## The formation energies of crystals that contain molybdenum

In the following table I have gathered the formation energies of 18 crystals that contain molybdenum, which were obtained from PBE+D3(BJ) calculations carried out in VASP 6.6.1. The column for mean atomic mass follows from the formula alone and is therefore not a calculated result.

| crystal | formation energy (eV/atom) | mean atomic mass (u) |
|---|---|---|
| MoTe2 (P2_1/m) | -0.2485 | 117.0 |
| CrMoGe2Te6 (R3) | -0.0674 | 105.9 |
| Hf2WMoSe8 (Pmm2) | -0.7935 | 105.7 |
| Re2Mo2Te3Se2S3 (Cm) | -0.3852 | 100.1 |
| Mo4Te3Se2S3 (Cm) | -0.6346 | 85.1 |
| ReMoSe2S2 (P2_1/m) | -0.5576 | 84.0 |
| WMoSe2S2 (Pm) | -0.7919 | 83.6 |
| MoAs2 (I4/mmm) | -0.0543 | 81.9 |
| Re2Mo2Se3S5 (Cm) | -0.5864 | 80.1 |
| TaWMo2S8 (P3m1) | -1.0199 | 67.8 |
| TaMoS4 (Pmmn) | -1.0776 | 67.5 |
| Ta2NbMoS8 (P-6m2) | -1.1119 | 67.3 |
| MoSnSeS3 (Pm) | -0.5210 | 65.0 |
| ReMo4S10 (Cm) | -0.8808 | 59.4 |
| VMoSeS3 (P3m1) | -0.9122 | 53.7 |
| NbMo3S8 (Pm) | -0.8714 | 53.1 |
| NbMoS4 (C2/m) | -1.0764 | 52.8 |
| ZrMoS4 (Pmmn) | -1.1283 | 52.6 |

- There is a tendency in the table for a higher formation energy to go together with a higher mean atomic mass, even if not every crystal fits it.
- When MoAs2 and Hf2WMoSe8 are compared, the tendency is reversed: MoAs2 has the higher formation energy, -0.0543 eV/atom against -0.7935 eV/atom, yet its mean atomic mass is lower, 81.9 u against 105.7 u.
- Another case that goes against the trend involves NbMo3S8 and TaMoS4, where the formation energy of NbMo3S8 (-0.8714 eV/atom) is higher than that of TaMoS4 (-1.0776 eV/atom), while the mean atomic mass of NbMo3S8, at 53.1 u, is lower than that of TaMoS4, at 67.5 u.
- The formation energy ranges from -1.1283 eV/atom for ZrMoS4, which has the lowest formation energy, up to -0.0543 eV/atom for MoAs2, which has the highest formation energy.